Table of formation energy, density of states near the Fermi level, volume per atom and density for crystals of space group R-3m

The formation energy, density of states near the Fermi level, volume per atom and density of 15 crystals of space group R-3m were calculated with PBEsol, using VASP, and are given in the table.

```
crystal    formation energy (eV/atom)  DOS within 0.2 eV of the Fermi level (states/eV per atom)  volume per atom (Å³)  density (g/cm³)
MgZr                             0.06                                                      0.572                  21.7              4.4
TiS                             -1.49                                                      0.792                  14.6              4.5
In2TeS                          -0.33                                                      0.471                  25.4              6.4
CoNiSe2                         -0.02                                                      0.880                  17.1              6.7
CoPtSi4                         -0.56                                                      0.185                  14.1              7.2
ZnPdO2                          -0.81                                                      0.671                  11.4              7.4
Ag4AsF                          -0.19                                                      0.182                  16.6              8.8
Fe2Co3Ni3                        0.08                                                      1.425                  10.7              9.0
CoCu4Pt                          0.55                                                      1.111                  14.4              9.8
Zr2Hf2VN5                       -1.80                                                      0.404                  11.0             10.0
CuAg                             0.12                                                      0.283                  14.2             10.0
Cu4Au                            0.07                                                      0.307                  12.8             11.7
Ta4VC5                          -0.62                                                      0.382                  10.6             13.1
Cu3Pt2                          -0.05                                                      0.457                  13.1             14.7
W4C3                             0.12                                                      0.507                  11.2             16.4
```

On the whole, volume per atom runs against density: the higher the density, the smaller the volume per atom, with exceptions. Compare Cu3Pt2 and Fe2Co3Ni3. Cu3Pt2 has a higher density (14.7 g/cm³ vs 9.0 g/cm³), but its volume per atom is larger: 13.1 Å³ vs 10.7 Å³. The higher density of Cu3Pt2 comes from heavier atoms (116 u on average, against 58 u for Fe2Co3Ni3), which more than make up for its larger volume per atom. The same holds for CuAg and ZnPdO2, with 10.0 g/cm³ and 7.4 g/cm³ for density, and 14.2 Å³ and 11.4 Å³ for volume per atom. So CuAg combines the higher density with the larger volume per atom. Mean atomic mass: 86 u for CuAg, 51 u for ZnPdO2. Because of this, CuAg is denser than ZnPdO2 even though its atoms take up more room. Volume per atom is largest for In2TeS (25.4 Å³) and smallest for Ta4VC5 (10.6 Å³).